**Data set: mean nearest-neighbour distance and surface energy of films that contain bismuth**

This data set lists the mean nearest-neighbour distance and surface energy of 8 films that contain bismuth, all calculated with MACE-MPA-0 in MACE 0.3.16.

| crystal | crystal structure | film | mean nearest-neighbour distance (Å) | surface energy (J/m²) |
|---|---|---|---|---|
| MgTiNi2Bi2(11-20) | R3m | 6.4 Å | 2.539 | 0.822 |
| LuBi(001) | rock salt | 15.6 Å | 3.058 | 0.436 |
| CaMg2Bi2(0001) | P-3m1 | 7.6 Å | 2.917 | 0.466 |
| PdPtBiSb(11-20) | P3m1 | 8.4 Å | 2.694 | 0.612 |
| LiBiO3(11-20) | R-3c | 8.1 Å | 1.993 | 0.848 |
| Ni3Sn3Bi(010) | Cm | 8.2 Å | 2.599 | 0.857 |
| Bi2Se3(001) | Pnma | 22.9 Å | 2.778 | 0.185 |
| LiBi2(010) | Cmcm | 22.9 Å | 3.156 | 0.451 |

- Among the crystals listed, the highest surface energy belongs to Ni3Sn3Bi(010) (0.857 J/m²) and the lowest surface energy to Bi2Se3(001) (0.185 J/m²).
- In general, the mean nearest-neighbour distance runs against the surface energy: where the surface energy is higher, the mean nearest-neighbour distance is usually smaller.
- Set against Bi2Se3(001), LiBi2(010) breaks the pattern: with 0.451 J/m² its surface energy is higher than the 0.185 J/m² of Bi2Se3(001), but with 3.156 Å its mean nearest-neighbour distance is larger than the 2.778 Å of Bi2Se3(001).
- With surface energies of 0.848 J/m² and 0.857 J/m², LiBiO3(11-20) and Ni3Sn3Bi(010) are almost alike in this respect, yet their mean nearest-neighbour distances differ clearly, at 1.993 Å and 2.599 Å.